## Table of lattice parameter a and lattice parameter b for crystals of space group Pbam that contain oxygen

We use VASP 6.6.1 to calculate, with PBE, the lattice parameter a and lattice parameter b of 10 crystals of space group Pbam that contain oxygen. The table collects the results.

<table>
<tr><th>crystal</th><th>a (Å)</th><th>b (Å)</th></tr>
<tr><td>Mg2SnO4</td><td>5.209</td><td>9.94</td></tr>
<tr><td>Ca2HfO4</td><td>5.746</td><td>9.95</td></tr>
<tr><td>Cd2SnO4</td><td>5.661</td><td>10.13</td></tr>
<tr><td>Sr2PbO4</td><td>6.229</td><td>10.26</td></tr>
<tr><td>Sr2HfO4</td><td>6.081</td><td>10.35</td></tr>
<tr><td>HfCd2O4</td><td>5.570</td><td>10.47</td></tr>
<tr><td>Ba2PbO4</td><td>6.559</td><td>10.75</td></tr>
<tr><td>HfPbO3</td><td>5.898</td><td>11.78</td></tr>
<tr><td>V2O5</td><td>5.282</td><td>11.87</td></tr>
<tr><td>Ta2O5</td><td>5.781</td><td>12.02</td></tr>
</table>

The lattice parameter b ranges from 9.94 Å for Mg2SnO4 to 12.02 Å for Ta2O5. We see no clear link between the lattice parameter b and the lattice parameter a here.